## Maximum gap near the Fermi level and defect formation energy in point defects in crystals that contain fluorine

We calculated the maximum gap near the Fermi level and defect formation energy of 16 point defects in crystals that contain fluorine. The method was PBE. The program was VASP 6.6.1. The results are collected in the table below.

| crystal | crystal structure | defect | max. gap near the Fermi level (eV) | defect formation energy (eV) |
|---|---|---|---|---|
| Na3ZrF8 | Cmcm | Zr-on-Na antisite (site 2 of 2), cell of 24 atoms | 3.731 | −7.1 |
| BaSrF4 | R-3m | Sr-on-Ba antisite, cell of 24 atoms | 6.338 | −0.2 |
| InF3 | R-3c | F vacancy, cell of 31 atoms | 3.289 | 1.3 |
| BaPdF4 | I4/mcm | Pd vacancy, cell of 23 atoms | 2.490 | 1.9 |
| MgF2 | rutile | Mg vacancy, +1.5% biaxial strain in the (001) plane, cell of 23 atoms | 7.103 | 2.0 |
| VF2 | P4_2/mnm | C interstitial, cell of 25 atoms | 0.507 | 2.4 |
| PbIF | – | I vacancy, sheet, cell of 23 atoms | 2.337 | 2.6 |
| Rb3NaMg4F12 | Im-3m | H interstitial, cell of 41 atoms | 3.322 | 2.7 |
| CsHgF3 | P4/mmm | F vacancy (site 1 of 2), +2% biaxial strain in the (001) plane, cell of 29 atoms | 0.529 | 2.8 |
| LiF | I4/mmm | H interstitial, +0.5% biaxial strain in the (001) plane, cell of 33 atoms | 3.515 | 3.6 |
| Na5AgF6 | P2/m | Na vacancy (site 3 of 3), cell of 23 atoms | 2.950 | 4.1 |
| BaSn2PbF8 | – | F vacancy (site 3 of 4), sheet, cell of 23 atoms | 2.490 | 5.0 |
| CaClF | – | F vacancy (site 1 of 3), sheet, cell of 35 atoms | 5.006 | 6.3 |
| KCaCO3F | P-6m2 | Ca vacancy, cell of 27 atoms | 5.062 | 9.6 |
| Ca3PbF8 | P4/mmm | Ca vacancy (site 2 of 2), cell of 23 atoms | 2.980 | 11.0 |
| CrF3 | R-3c | Cr interstitial, cell of 33 atoms | 0.681 | 13.1 |

Next, compare the defect formation energy with the maximum gap near the Fermi level. In this table, the two show no clear relation. Let us start with the maximum gap near the Fermi level. The Mg vacancy in MgF2 has the largest maximum gap near the Fermi level in the table, at 7.103 eV. The C interstitial in VF2 has the smallest, at 0.507 eV.